## Crystals that contain magnesium: Poisson's ratio, shear modulus, birefringence and static permittivity

Each row is one of 9 crystals that contain magnesium. The columns hold Poisson's ratio, shear modulus, birefringence and static permittivity. The values come from PBE+D3(BJ) calculations run in VASP 6.6.1.

| crystal | Poisson's ratio | shear modulus (GPa) | birefringence, extraordinary less ordinary index | static relative permittivity |
|---|---|---|---|---|
| MgCl2 (P-4m2) | 0.294 | 6.96 | −0.0181 | 5 |
| Mg3CdO4 (P-43m) | 0.357 | 36.63 | 0.0000 | 7 |
| Mg4I7Br (P3m1) | 0.251 | 10.48 | −0.1138 | 7 |
| MgAl2Se2S2 (R-3m) | 0.272 | 20.78 | −0.0799 | 9 |
| MgSnO2 (I4mm) | 0.354 | 21.91 | −0.0121 | 9 |
| MgBr2 (CdI2 type) | 0.259 | 11.35 | −0.0920 | 6 |
| MgCl2 (CdI2 type) | 0.252 | 12.89 | −0.0743 | 5 |
| MgI2 (CdI2 type) | 0.252 | 10.64 | −0.1153 | 7 |
| Li2MgO2 (P-3m1) | 0.190 | 92.79 | 0.0115 | 8 |

Where the shear modulus is higher, the birefringence is usually higher too. Compare MgBr2 with MgCl2 (P-4m2). The shear modulus of MgBr2, 11.35 GPa, is higher than the 6.96 GPa of MgCl2 (P-4m2). The birefringence of MgBr2, -0.0920, is lower than the -0.0181 of MgCl2 (P-4m2). This goes against the tendency.